Calculated volume per atom and density are tabulated for 6 crystals of space group Cm that contain tin. Calculations were done with PBEsol in VASP 6.6.1.

| crystal | volume per atom (Å³) | density (g/cm³) |
|---|---|---|
| PtSnTe2S2 | 25.913 | 6.762 |
| Si9Sn | 21.273 | 2.900 |
| Si7Sn5 | 25.470 | 4.293 |
| Si5Ge3Sn2 | 23.251 | 4.255 |
| Si2Ge2SnPb | 25.886 | 5.638 |
| Hf2Sn2TeS7 | 23.838 | 5.494 |

At 6.762 g/cm³, the density of PtSnTe2S2 is the highest in the table. The lowest is that of Si9Sn, at 2.900 g/cm³. A larger volume per atom mostly goes with a higher density here. Against this trend, the density of Si7Sn5 (4.293 g/cm³) is lower than that of Hf2Sn2TeS7 (5.494 g/cm³), even though the volume per atom of Si7Sn5 (25.470 Å³) is larger than that of Hf2Sn2TeS7 (23.838 Å³). Density = mean atomic mass / volume per atom. For mass in u and volume in Å³, a factor of 1.6605 converts the result to g/cm³.